### Computed density and volume per atom for crystals that contain carbon

For 9 crystals that contain carbon, the density and volume per atom were calculated with PBEsol using GPAW. The results are tabulated below. Mean atomic mass was not a result of the runs. It was worked out from each formula.

| crystal | structure | density (g/cm³) | volume per atom (Å³) | mean atomic mass (u) |
|---|---|---|---|---|
| ZrTa5C6 | P-3m1 | 13.170 | 11.2 | 89.0 |
| ZrHf2CN2 | Pm | 11.405 | 11.8 | 81.4 |
| TiWC2 | P3m1 | 8.880 | 12.0 | 63.9 |
| HfTi2CN2 | P3m1 | 8.432 | 10.3 | 52.4 |
| Si2GeSnC2 | P3m1 | 4.880 | 15.4 | 45.3 |
| ZrSiC2 | P6_3mc | 4.519 | 13.2 | 35.8 |
| Al6C5 | C2/m | 3.148 | 10.6 | 20.2 |
| Na2AlBC2 | P-6m2 | 2.389 | 12.5 | 18.0 |
| TiB12C2 | R-3m | 2.936 | 7.6 | 13.4 |

Crystals with a higher density mostly had a higher mean atomic mass as well. One case ran the other way: TiB12C2, with the higher density (2.936 g/cm³ against 2.389 g/cm³ for Na2AlBC2), had a mean atomic mass of 13.4 u, lower than the 18.0 u of Na2AlBC2. The volume per atom of Na2AlBC2 was 12.5 Å³, that of TiB12C2 7.6 Å³. This larger volume outweighed the heavier atoms of Na2AlBC2, so Na2AlBC2 came out less dense. Density being mean atomic mass over volume per atom, nothing else was needed to explain it. For the 3 crystals that contain zirconium, the mean density came to 9.698 g/cm³. For the remaining crystals it came to 5.111 g/cm³. At the top of the range for density stood ZrTa5C6 with 13.170 g/cm³, and at the bottom stood Na2AlBC2 with 2.389 g/cm³.